For 9 crystals of two elements, the minimum direct gaps were calculated with rSCAN in GPAW. The results follow. The crystal structures were relaxed beforehand with PBE+D3(BJ). Mean atomic masses are taken from the formulas, not from the calculations.

| crystal | mean atomic mass (u) | minimum direct gap (eV) |
|---|---|---|
| Bi2Se3 (R-3m) | 130.97 | 0.359 |
| InS (P-6m2) | 73.44 | 1.100 |
| WSe2 (P6_3/mmc) | 113.93 | 1.671 |
| HfSe2 (CdI2 type) | 112.14 | 1.677 |
| CuI (P3m1) | 95.22 | 2.023 |
| HfS2 (CdI2 type) | 80.87 | 2.127 |
| CdCl2 (R-3m) | 61.10 | 4.216 |
| MgI2 (CdI2 type) | 92.70 | 4.519 |
| BeCl2 (CdI2 type) | 26.64 | 6.866 |

The mean atomic mass and the minimum direct gap broadly move in opposite directions across the table. CuI and InS depart from this. CuI has the higher mean atomic mass (95.22 u against 73.44 u), yet its minimum direct gap is larger (2.023 eV against 1.100 eV).